Here are 13 films with (11-20) faces. The columns show electron affinity and band gap. These are calculated values. The method is PBEsol, and the program is the unnamed code.

```
crystal               crystal structure                     film  electron affinity (eV)  band gap (eV)
Lu2Tl5Bi3Te10(11-20)                  –  11 Å, Lu at the surface                   4.044           0.43
Al2In3As2P3(11-20)                  R3m                    6.1 Å                   4.790           0.55
Pb5TeSeS3(11-20)                    R3m                    6.4 Å                   3.990           0.55
Ga4SbAsP2(11-20)                    R3m                   10.0 Å                   4.303           0.57
K4PdPt(11-20)                      R-3m                   10.7 Å                   2.070           0.91
InCdSbS(11-20)                      R3m                    6.6 Å                   4.046           1.07
AlGaIn3Sb5(11-20)                   R3m                    4.5 Å                   3.780           1.11
Al2GaAs3(11-20)                    P3m1                    4.0 Å                   3.777           1.73
Al5SbAs3P(11-20)                    R3m                    4.0 Å                   3.797           1.81
Hf2CN4(11-20)                     P-3m1                    7.0 Å                   2.966           2.09
Al2B3SbN6(11-20)                      –   8 Å, Sb at the surface                   2.663           2.50
ZnS(11-20)                       P6_3mc                    7.6 Å                   3.527           2.65
LiAlO2(11-20)                      R-3m                    5.6 Å                   2.443           3.52
```

A larger band gap mostly goes with a smaller electron affinity. The link is not strict. Not every pair fits. Al5SbAs3P(11-20) has the larger band gap, 1.81 eV compared with 0.91 eV for K4PdPt(11-20). Its electron affinity, 3.797 eV, is larger than the 2.070 eV of K4PdPt(11-20).